Calculated work function, mean nearest-neighbour distance and surface energy of films with (110) faces that contain platinum

This table holds 13 films with (110) faces that contain platinum. For each one it gives the work function, mean nearest-neighbour distance and surface energy, as calculated with r2SCAN in the unnamed plane-wave code.

```
crystal           crystal structure    film  work function (eV)  mean nearest-neighbour distance (Å)  surface energy (J/m²)
LaPt2Si2(110)                P4/nmm   8.5 Å                 4.0                                2.563                    1.3
TiPtGe(110)            half-Heusler   6.3 Å                 4.4                                2.520                    2.1
Ti2GaPt2Sb(110)               I-42d   4.3 Å                 4.2                                2.507                    1.7
Hf2AlPt2Sb(110)               I-42d   4.4 Å                 4.1                                2.579                    1.8
Al5Ni2PtRu2(110)             P4/mmm   8.5 Å                 4.8                                2.482                    1.8
ZrPtSn(110)            half-Heusler   6.8 Å                 4.2                                2.703                    1.9
Sc2PtIr(110)                 P4/mmm   9.1 Å                 4.0                                2.727                    1.6
Y2ZnPt(110)                  P4/mmm  10.1 Å                 3.4                                2.907                    1.2
YPt2Ge2(110)                 P4/nmm   6.3 Å                 4.3                                2.580                    1.2
Hf2CuPt(110)                 P4/mmm   9.4 Å                 4.1                                2.706                    1.7
YPtSb(110)             half-Heusler   9.2 Å                 3.6                                2.755                    1.2
Pt(110)                         fcc  12.5 Å                 5.4                                2.704                    2.1
MgNbPt2(110)                 P4/mmm   8.1 Å                 4.5                                2.760                    2.1
```

In most cases, a crystal with a larger work function also has a higher surface energy. This is a tendency, not a law. Compare YPt2Ge2(110) and Hf2AlPt2Sb(110): work function 4.3 eV and 4.1 eV, surface energy 1.2 J/m² and 1.8 J/m². Here the crystal with the larger work function has the lower surface energy, against the trend. A further case does not fit either. For Al5Ni2PtRu2(110) the work function is 4.8 eV, and for TiPtGe(110) it is 4.4 eV. The work function of Al5Ni2PtRu2(110) is therefore larger. Its surface energy, however, is lower: 1.8 J/m² for Al5Ni2PtRu2(110) and 2.1 J/m² for TiPtGe(110). The work function ranges from 3.4 eV for Y2ZnPt(110) to 5.4 eV for Pt(110).